Listed below are 10 crystals of three elements with their formation energy, bulk modulus and longitudinal speed of sound. All values were calculated with MACE-MPA-0 in MACE 0.3.16.

```json
[
  {"crystal": "Zr3RuN4", "structure": "I4/mmm", "formation energy (eV/atom)": -1.2324, "bulk modulus (GPa)": 227, "longitudinal speed of sound (km/s)": 6.76},
  {"crystal": "RbInS2", "structure": "I4/mcm", "formation energy (eV/atom)": -0.9122, "bulk modulus (GPa)": 22, "longitudinal speed of sound (km/s)": 3.14},
  {"crystal": "Hf5Al2C3", "structure": "R-3m", "formation energy (eV/atom)": -0.8065, "bulk modulus (GPa)": 163, "longitudinal speed of sound (km/s)": 5.45},
  {"crystal": "Al3SbP2", "structure": "Imm2", "formation energy (eV/atom)": -0.4405, "bulk modulus (GPa)": 80, "longitudinal speed of sound (km/s)": 6.43},
  {"crystal": "WMo2Si6", "structure": "C222", "formation energy (eV/atom)": -0.4147, "bulk modulus (GPa)": 283, "longitudinal speed of sound (km/s)": 8.38},
  {"crystal": "W2Si3Ge", "structure": "P4mm", "formation energy (eV/atom)": -0.2454, "bulk modulus (GPa)": 272, "longitudinal speed of sound (km/s)": 6.98},
  {"crystal": "In6As5P", "structure": "Pm", "formation energy (eV/atom)": -0.2435, "bulk modulus (GPa)": 55, "longitudinal speed of sound (km/s)": 4.03},
  {"crystal": "MgZrBi2", "structure": "R-3m", "formation energy (eV/atom)": -0.1569, "bulk modulus (GPa)": 51, "longitudinal speed of sound (km/s)": 3.10},
  {"crystal": "Sr3CaMg8", "structure": "P3m1", "formation energy (eV/atom)": -0.1023, "bulk modulus (GPa)": 26, "longitudinal speed of sound (km/s)": 4.59},
  {"crystal": "Cd2MoC2", "structure": "Imm2", "formation energy (eV/atom)": 0.9022, "bulk modulus (GPa)": 76, "longitudinal speed of sound (km/s)": 4.11}
]
```

The longitudinal speed of sound ranges from 3.10 km/s for MgZrBi2 to 8.38 km/s for WMo2Si6. Where the longitudinal speed of sound is higher, the bulk modulus is mostly higher too. An exception is seen with Sr3CaMg8 and In6As5P: Sr3CaMg8 has the higher longitudinal speed of sound (4.59 km/s against 4.03 km/s), yet its bulk modulus (26 GPa) is lower than that of In6As5P (55 GPa).